The table below lists the elastic constant C44 and maximum atomic spin moment of 15 crystals that contain aluminium, all calculated with PBEsol in the unnamed plane-wave code.

```
crystal      structure  C44 (GPa)  max. spin moment of an atom (μB)
MnAlFe2        Heusler        182                               2.1
MnAlFeNi         F-43m        153                               2.6
Al2CoCu         P4/mmm        126                               0.4
Al6Co3PtRu2     P4/mmm        124                               0.3
AlCo2Ag         P4/mmm        121                               1.1
TiAlCo2         P4/mmm        114                               0.4
Mn3AlPt4         Im-3m        107                               3.8
Ti4Al3CoCu8     P4/mmm        106                               1.3
TiAl10W           P312         85                               0.3
Mn6AlNiC2       P4/mmm         83                               2.1
Al2CuO4         spinel         80                               0.6
Al2Co        CdI2 type         56                               0.4
Mn2AlAgO4        I-42m         24                               4.1
YMnAl           P4/nmm         18                               2.3
V6AlSn            Pm-3         15                               0.2
```

There is no obvious link between maximum atomic spin moment and elastic constant C44 among these crystals. Splitting the table, the 6 entries that contain manganese come out at a mean maximum atomic spin moment of 2.8 μB, compared with 0.6 μB for the remainder. For maximum atomic spin moment, the extremes are Mn2AlAgO4 (4.1 μB), with the largest value, and V6AlSn (0.2 μB), with the smallest value.

Keep in mind that a calculation like this cannot show whether each crystal can be made. Some are known only on paper.